### The density of states near the Fermi level, maximum zone-centre phonon frequency without LO shift, volume per atom and minimum optical phonon frequency of crystals that contain indium

Calculations with PBEsol in VASP gave the density of states near the Fermi level, maximum zone-centre phonon frequency without LO shift, volume per atom and minimum optical phonon frequency of 11 crystals that contain indium. These values are collected in the table.

```
crystal,DOS within 0.2 eV of the Fermi level (states/eV per atom),"max. phonon at Γ, no LO shift (cm⁻¹)",volume per atom (Å³),min. optical phonon at Γ (cm⁻¹)
GaIn3 (Cmmm),0.44,126.7,23.7,29
Gd3InN (Pm-3m),0.54,368.9,22.3,97
InCuSn2 (P4/mmm),0.45,136.1,22.2,-44
MgGaIn2 (I-4m2),0.38,181.0,22.0,78
InBSb2 (C222),0.45,462.2,21.8,23
AlIn (Fd-3m),0.48,146.1,21.6,100
In2Pd (antifluorite),0.38,154.4,21.4,131
GaInS2 (P4/mmm),0.36,249.2,19.7,69
HfInPd2 (Heusler),0.58,157.1,17.2,92
In2Ni3Sn (P-6m2),0.51,253.5,16.8,79
InNi2Sb (Pmn2_1),0.38,229.2,16.1,85
```

In density of states near the Fermi level, HfInPd2 leads the table with 0.58 states/eV per atom. GaInS2 comes last with 0.36 states/eV per atom. The table shows no clear relation between the density of states near the Fermi level and the minimum optical phonon frequency. Averaged over the 3 crystals that contain gallium, the density of states near the Fermi level is 0.39 states/eV per atom. Averaged over the others, it is 0.47 states/eV per atom.

The phonon table lists imaginary frequencies as negative numbers. Any such value means the structure is not stable in this arrangement.